**Computed values of change in volume per atom and distance to the site's neighbours across point defects in crystals that contain oxygen**

Calculations with PET-OMat-S in UPET were carried out for 11 point defects in crystals that contain oxygen. The table gives the resulting change in volume per atom and distance to the site's neighbours.

```
crystal   crystal structure                      defect  change in volume (%)  mean distance to neighbours (Å)
BaSnO3     cubic perovskite                     16.7% S                12.489                            2.494
Li2Si2O5               Ccc2                      25% Cd                 6.602                            2.470
Mg4ZnO5                R-3m  In-doped, cell of 40 atoms                 3.114                            2.252
In2Ge2O7               C2/m  Cl-doped, cell of 33 atoms                 2.740                            2.220
SrTiO3               I4/mcm  In-doped, cell of 40 atoms                 2.505                            2.121
MgO               rock salt                      3.7% F                 1.174                            2.238
NaNbO3                  R3c                     8.33% N                 1.159                            2.019
In2O3                  R-3c                     8.33% N                 0.989                            2.247
Hf2GeO6                C222                     4.17% N                -0.484                            2.005
Nb2O5                  C2/m                    12.5% Ru                -1.276                            1.973
IrO2               P4_2/mnm   P-doped, cell of 24 atoms                -3.398                            1.788
```

A larger change in volume per atom mostly goes together with a larger distance to the site's neighbours in this table. One departure from the trend concerns In-doped SrTiO3 and In2O3 with 8.33% N. With a change in volume per atom of 2.505 %, In-doped SrTiO3 lies above In2O3 with 8.33% N at 0.989 %, but its distance to the site's neighbours, 2.121 Å, is smaller than that of In2O3 with 8.33% N, 2.247 Å. The largest change in volume per atom in the table belongs to BaSnO3 with 16.7% S (12.489 %), the smallest to P-doped IrO2 (-3.398 %).